### Calculated volume per atom and formation energy for crystals of space group P6_3/mcm

I calculated the volume per atom and formation energy of 9 crystals of space group P6_3/mcm with PET-OMAD-S in UPET, and the results are in the table below.

\begin{tabular}{lrr}
\hline
crystal & volume per atom (Å³) & formation energy (eV/atom) \\
\hline
Sc5Ga3 & 20.286 & -0.549 \\
La5Bi3 & 33.185 & -0.772 \\
Hf5Si3 & 18.050 & -0.803 \\
Zr3Ti2Si3 & 17.089 & -0.909 \\
Ba5As3H & 31.290 & -1.005 \\
Y5Sb3 & 26.543 & -1.037 \\
Sr5As3H & 26.508 & -1.084 \\
Ca5As3H & 22.092 & -1.140 \\
Ta5N6 & 10.867 & -1.351 \\
\hline
\end{tabular}

I don't see a clear connection between the volume per atom and the formation energy in these results.